Films with (001) faces: density of states near the Fermi level and work function

We calculated the density of states near the Fermi level and work function of 16 films with (001) faces. The method was PBEsol, and the program was GPAW.

```
crystal         crystal structure                     film  DOS within 0.2 eV of the Fermi level (states/eV per atom)  work function (eV)
Co3Ni2(001)                  C2/m                    3.9 Å                                                        1.5                4.53
FeCo(001)                    Cmme                    7.9 Å                                                        1.4                4.97
VNi2(001)                    Immm                   11.3 Å                                                        1.2                5.00
Co3Pd2(001)                  C2/m                   12.3 Å                                                        1.1                4.58
Mo(001)                         –  11 Å, Mo at the surface                                                        1.0                4.02
TiTa2Si6(001)                C222                    6.6 Å                                                        1.0                4.21
HfSi(001)                       –   8 Å, Hf at the surface                                                        0.8                4.10
HfTaNbSi6(001)                  –  13 Å, Hf at the surface                                                        0.6                3.56
IrWO4(001)                 P2_1/c                    5.2 Å                                                        0.6                5.96
Al12W(001)                   Im-3                    7.5 Å                                                        0.4                4.11
ScB12(001)                  Fm-3m                    3.7 Å                                                        0.4                5.91
Pd3B(001)                    Pnma                    4.8 Å                                                        0.4                5.00
Ni2PdSb4(001)                C2/m                    5.3 Å                                                        0.4                4.39
Ni3B2P(001)                     –    9 Å, P at the surface                                                        0.3                4.79
Ag2Au3(001)                     –   7 Å, Ag at the surface                                                        0.3                4.28
ZrTiSi4(001)                 C2/m                   21.7 Å                                                        0.2                4.24
```

Knowing the work function of a crystal in this table does not help predict its density of states near the Fermi level. 3 crystals in the table contain cobalt. Their mean density of states near the Fermi level is 1.3 states/eV per atom. The remaining crystals average 0.6 states/eV per atom. Of all crystals listed, Co3Ni2(001) has the highest density of states near the Fermi level (1.5 states/eV per atom). ZrTiSi4(001) has the lowest density of states near the Fermi level (0.2 states/eV per atom).